# Transverse speed of sound, mean nearest-neighbour distance and elastic constant C12 of crystals that contain oxygen

The 8 crystals that contain oxygen in the table come with their transverse speed of sound, mean nearest-neighbour distance and elastic constant C12. These are rigid-ion Morse results from LAMMPS 22 Jul 2025.

```
crystal,structure,transverse speed of sound (km/s),mean nearest-neighbour distance (Å),C12 (GPa)
Sr2ZrSnO6,Fm-3m,4.064,2.2130,85
Ba2ZrTiO6,Fm-3m,3.805,2.1796,123
Ca6GeO8,Fm-3m,4.368,2.1509,57
Sr3ZrTiO7,I4mm,3.801,2.1446,64
Co2Ni3O5,R-3m,4.003,2.1037,108
MgO,zinc blende,3.295,1.9896,114
SiGeSn2O8,I-4m2,3.598,1.7212,175
GeO2,R32,2.369,1.7162,29
```

The transverse speed of sound ranges from 2.369 km/s for GeO2 to 4.368 km/s for Ca6GeO8. A higher transverse speed of sound mostly goes with a larger mean nearest-neighbour distance here. Ca6GeO8 breaks the pattern when set beside Sr2ZrSnO6. Its transverse speed of sound is higher (4.368 km/s against 4.064 km/s). Its mean nearest-neighbour distance, however, is smaller (2.1509 Å against 2.2130 Å).